For 8 crystals of space group F-43m that contain palladium, the table gives the formation energy, lattice parameter a and density. These are calculated values, obtained with LDA in VASP. Unlike the other columns, the mean atomic mass is taken from the formula rather than calculated.

\begin{tabular}{lrrrr}
\hline
crystal & formation energy (eV/atom) & mean atomic mass (u) & a (Å) & density (g/cm³) \\
\hline
InAgAuPd & -0.2528 & 131.52 & 6.4206 & 13.202 \\
InCu4Pd & -0.1019 & 79.24 & 6.7666 & 10.192 \\
Be5Pd & -0.3431 & 25.25 & 5.8971 & 4.906 \\
BaSrZrPdO6 & -2.8084 & 51.86 & 8.0061 & 6.712 \\
InCoCuPd & -0.0107 & 85.93 & 5.9946 & 10.598 \\
InAuPdSb & 0.0910 & 134.99 & 6.7583 & 11.619 \\
CuAgPdSn & -0.1516 & 99.14 & 6.2762 & 10.654 \\
InAuPdSn & -0.0457 & 134.23 & 6.7198 & 11.753 \\
\hline
\end{tabular}

Crystals with a higher mean atomic mass mostly have a higher formation energy as well, though the trend is not strict. The trend does not hold for InAgAuPd and InCu4Pd. With 131.52 u against 79.24 u, InAgAuPd has the higher mean atomic mass, and still its formation energy, at -0.2528 eV/atom, is lower than that of InCu4Pd, at -0.1019 eV/atom. The formation energy spans from -2.8084 eV/atom for BaSrZrPdO6 to 0.0910 eV/atom for InAuPdSb. The mean formation energy is -0.0640 eV/atom for the 5 crystals that contain indium and -1.1010 eV/atom for all others.